### Crystals of space group R3m: elastic constant C13, Debye temperature, elastic constant C11 and Young's modulus

Using UPET with PET-OMAD-S, the elastic constant C13, Debye temperature, elastic constant C11 and Young's modulus were calculated for 17 crystals of space group R3m, and the results are collected in the table below.

| crystal | C13 (GPa) | elastic Debye temperature (K) | C11 (GPa) | Young's modulus (GPa) |
|---|---|---|---|---|
| RbBrO3 | 12 | 222.00 | 42.21 | 30 |
| Zn6HgTe7 | 29 | 197.90 | 77.92 | 53 |
| AlIn4Sb2As3 | 29 | 223.98 | 85.29 | 60 |
| Ga5Sb4As | 27 | 244.16 | 92.10 | 69 |
| Ga7Sb4As3 | 27 | 263.93 | 97.37 | 77 |
| MgZn4Hg3S8 | 46 | 245.41 | 97.69 | 62 |
| In2AsP | 33 | 256.60 | 102.91 | 72 |
| Ga2In3AsP4 | 38 | 301.55 | 113.34 | 84 |
| Si3Sn | 41 | 358.73 | 120.32 | 89 |
| InB4Sb5 | 46 | 231.07 | 137.47 | 60 |
| Si7Sn | 44 | 430.27 | 137.87 | 101 |
| Al4GaP5 | 44 | 484.71 | 148.28 | 110 |
| AlGa3P3N | 52 | 466.15 | 173.92 | 137 |
| TiNbN2 | 180 | 418.48 | 272.51 | 131 |
| HfTaC | 98 | 227.15 | 292.28 | 106 |
| YSc2GaN4 | 94 | 596.68 | 352.17 | 234 |
| Ta3C2 | 175 | 343.02 | 415.76 | 229 |

The Young's modulus and the elastic constant C11 seem to follow each other: in most cases, a crystal with a higher Young's modulus also has a higher elastic constant C11. An exception is Ga7Sb4As3: its Young's modulus is higher than that of InB4Sb5 (77 GPa against 60 GPa), yet its elastic constant C11 is lower (97.37 GPa against 137.47 GPa).

For the crystals that contain nitrogen, 3 in total, the mean Young's modulus is 167 GPa. For the rest it is 86 GPa. Among these crystals, the Young's modulus is highest for YSc2GaN4 (234 GPa) and lowest for RbBrO3 (30 GPa). The calculations describe the crystals as they would be, but they do not show whether all of them can be made. Some exist only on paper.